## Minimum direct gaps of crystals of space group Cm

For 9 crystals of space group Cm, the minimum direct gaps were calculated with r2SCAN using VASP and are given below. Prior to these calculations, the structures were relaxed with PBE. The column of mean atomic mass is taken from the formulae and does not depend on the calculations.

| crystal | minimum direct gap (eV) | mean atomic mass (u) |
|---|---|---|
| ScAlGaInO6 | 3.05 | 35 |
| KScCd2F8 | 4.27 | 38 |
| In2SiGeO7 | 2.92 | 40 |
| GeSn3O8 | 1.53 | 46 |
| In2Cd3SiO8 | 1.16 | 52 |
| HfIn2GeO7 | 2.98 | 54 |
| Mg3Zn3Se5S | 2.17 | 58 |
| Si5Ge6Pb | 0.20 | 65 |
| Cd2SeS | 1.19 | 84 |

Among the crystals listed, KScCd2F8 has the largest minimum direct gap, at 4.27 eV, and Si5Ge6Pb the smallest, at 0.20 eV. In most cases, the minimum direct gap is smaller where the mean atomic mass is higher.

One departure is seen for HfIn2GeO7, whose mean atomic mass of 54 u is higher than the 46 u of GeSn3O8, while its minimum direct gap of 2.98 eV is larger than the 1.53 eV of GeSn3O8. The 3 crystals that contain silicon have a mean minimum direct gap of 1.43 eV, against 2.53 eV for the remaining ones.